### Computed band gaps for crystals that contain bromine

With LDA in PySCF 2.15.1, the band gaps were calculated for 11 crystals that contain bromine. The table collects the results. Before these calculations, the crystal structures had been relaxed with PBEsol. Mean atomic masses are derived from the formulas and do not come from the calculations.

| crystal | structure | mean atomic mass (u) | band gap (eV) |
|---|---|---|---|
| Cd2AsBr | P3m1 | 94.91 | 0.000 |
| K2PdBr3Cl | Amm2 | 65.68 | 1.095 |
| CsPbIBr2 | P4/mmm | 125.36 | 1.177 |
| CsBr | zinc blende | 106.41 | 3.942 |
| CsBr | rock salt | 106.41 | 4.208 |
| Rb3AgBr4 | Pm-3m | 85.49 | 1.082 |
| RbPbI2Br | Pmmm | 125.27 | 2.007 |
| Ca2PBr | R-3m | 47.76 | 1.511 |
| K2PdBr4 | P4/mmm | 72.03 | 1.066 |
| Cd2BiBr | P3m1 | 128.43 | 0.000 |
| Cd2SbBr | P3m1 | 106.62 | 0.000 |

With mean atomic mass values of 106.41 u and 106.62 u, CsBr (rock salt) and Cd2SbBr are almost alike in this respect. Their band gap, however, differs clearly, at 4.208 eV and 0.000 eV. Between mean atomic mass and band gap there is no evident trend across the listed crystals. A mean band gap of 3.109 eV is found for the 3 crystals that contain caesium, and one of 0.845 eV for all others.